### Values of effective electron mass and elastic constant C33 for crystals that contain silicon

Listed are 15 crystals that contain silicon with their effective electron mass and elastic constant C33, each calculated with PBEsol in Quantum ESPRESSO 7.5.

| crystal | structure | electron mass (mₑ) | C33 (GPa) |
|---|---|---|---|
| ZnSiN2 | R-3m | 0.4 | 502.8 |
| ZrSi2SnO8 | I-4m2 | 0.4 | 452.3 |
| TiSi2C3 | P6_3mc | 0.9 | 421.2 |
| ZnSiN2 | R3m | 0.2 | 372.1 |
| ZrHfSiGeO8 | I-4 | 1.5 | 339.6 |
| Ti2Pt2SiGe | R3m | 0.5 | 293.9 |
| MgSiN2 | I-42d | 0.4 | 194.2 |
| SiGe | R-3m | 0.3 | 172.5 |
| Cu2HgSiS4 | I-42m | 0.1 | 105.5 |
| SiSe2 | P3_221 | 0.4 | 96.8 |
| SrAlSiH | P3m1 | 0.2 | 59.8 |
| SiS2 | I-42d | 0.5 | 47.7 |
| SiGeS4 | I-4 | 0.8 | 43.7 |
| SiSe2 | I-42d | 0.5 | 38.1 |
| SiSe2 | P4_12_12 | 0.5 | 27.9 |

Of the crystals listed, ZnSiN2 (R-3m) has the highest elastic constant C33, at 502.8 GPa, and SiSe2 (P4_12_12) the lowest elastic constant C33, at 27.9 GPa. Across these crystals, the elastic constant C33 gives no clear indication of the effective electron mass. Averaged over the 3 crystals that contain selenium, the elastic constant C33 is 54.3 GPa, against 250.4 GPa for the rest.